For 6 crystals that contain oxygen, the electronic permittivity, volume per atom and birefringence were calculated in the unnamed code with r2SCAN. The results are tabulated here.

| crystal | structure | electronic relative permittivity | volume per atom (Å³) | birefringence, extraordinary less ordinary index |
|---|---|---|---|---|
| HfSn3O8 | I-42m | 4.671 | 11.361 | -0.07 |
| LiNbO3 | R3c | 4.903 | 10.580 | -0.06 |
| ZrSn3O8 | I-42m | 4.745 | 11.441 | -0.07 |
| SnO2 | P3_221 | 3.475 | 16.727 | 0.04 |
| YNbO4 | I4_1/a | 4.421 | 12.364 | -0.06 |
| ZrSnO4 | I4_1/a | 4.792 | 11.460 | -0.09 |

A higher electronic permittivity mostly goes with a smaller volume per atom in this table. Compare ZrSnO4 and HfSn3O8: electronic permittivity 4.792 against 4.671, volume per atom 11.460 Å³ against 11.361 Å³. Despite the higher electronic permittivity, ZrSnO4 has the larger volume per atom. LiNbO3 sits at the bottom in volume per atom with 10.580 Å³. SnO2 sits at the top with 16.727 Å³.